For 11 crystals of space group R3m, the bulk modulus, minimum direct gap, elastic constant C11 and Debye temperature were calculated with PBEsol, using Quantum ESPRESSO 7.5, and are collected in the following table.

```
crystal    bulk modulus (GPa)  minimum direct gap (eV)  C11 (GPa)  elastic Debye temperature (K)
Tl3SbSe3                23.33                    0.807         37                         114.42
MgHgS2                  58.38                    0.657         88                         210.02
Zn3CdSeS3               70.60                    1.418        115                         288.86
ZnBeSe2                 71.28                    2.232        124                         338.61
HfGeO3                 126.91                    3.607        248                         360.33
Al7As6P                 74.24                    1.903        136                         397.70
Al4AsP3                 82.99                    2.126        151                         484.56
GaBP2                  111.82                    1.220        213                         607.15
B2SbP                  128.89                    1.539        281                         629.85
AlGaO3                 215.96                    2.980        363                         705.57
Sc2AlInN4              212.88                    1.530        412                         738.37
```

The elastic constant C11 ranges from 37 GPa for Tl3SbSe3 to 412 GPa for Sc2AlInN4. A tendency can be seen for the bulk modulus to be higher where the elastic constant C11 is higher. An exception is seen with Sc2AlInN4 and AlGaO3: Sc2AlInN4 has the higher elastic constant C11 (412 GPa against 363 GPa), yet its bulk modulus (212.88 GPa) is lower than that of AlGaO3 (215.96 GPa). For the 3 crystals that contain selenium, the mean elastic constant C11 is 92 GPa. For the remaining ones, it is 236 GPa.